## Computed density of states near the Fermi level and defect formation energy of selected point defects in crystals that contain tellurium

For 13 point defects in crystals that contain tellurium, the density of states near the Fermi level and defect formation energy were calculated with GPAW at the r2SCAN level and are given in the table.

```
crystal    crystal structure                                                defect  DOS within 0.4 eV of the Fermi level (states/eV per atom)  defect formation energy (eV)
Nb3Te4                P6_3/m            Te vacancy (6-fold site), cell of 27 atoms                                                      0.404                          1.90
ReMoTe2S2               Imm2                    S-on-Re antisite, cell of 24 atoms                                                      0.364                          2.94
Bi2TeO2               I4/mmm                     Te interstitial, cell of 26 atoms                                                      0.028                          3.73
PtBiTe                 P2_13                   Bi-on-Pt antisite, cell of 24 atoms                                                      0.376                          2.23
TaTeS                  F-43m                     Ta interstitial, cell of 25 atoms                                                      0.383                         -1.12
In2GeTe4                   –            Ge-on-In antisite, sheet, cell of 28 atoms                                                      0.289                          0.93
InTe               rock salt                   In-on-Te antisite, cell of 32 atoms                                                      0.393                         -0.07
GaIn2Te3               P-3m1                      H interstitial, cell of 25 atoms                                                      0.374                          0.67
GeSb2Te4                R-3m  Te vacancy (next to 3 Sb and 3 Te), cell of 27 atoms                                                      0.492                          0.44
RhTe2                   Pa-3                   Rh-on-Te antisite, cell of 24 atoms                                                      0.630                          3.10
CdSnTeSe                 R3m                          Se vacancy, cell of 27 atoms                                                      0.122                          2.18
PdTe               NiAs type                     Pd interstitial, cell of 33 atoms                                                      0.515                          1.40
GaInTe2                 R-3m                   Ga-on-Te antisite, cell of 28 atoms                                                      0.333                          0.84
```

No clear relation between the density of states near the Fermi level and the defect formation energy can be seen in this table. The mean defect formation energy is 0.59 eV for the 4 crystals that contain indium and 1.87 eV for all other crystals in the table. The defects are neutral, and their energies are for atoms exchanged with the pure elements.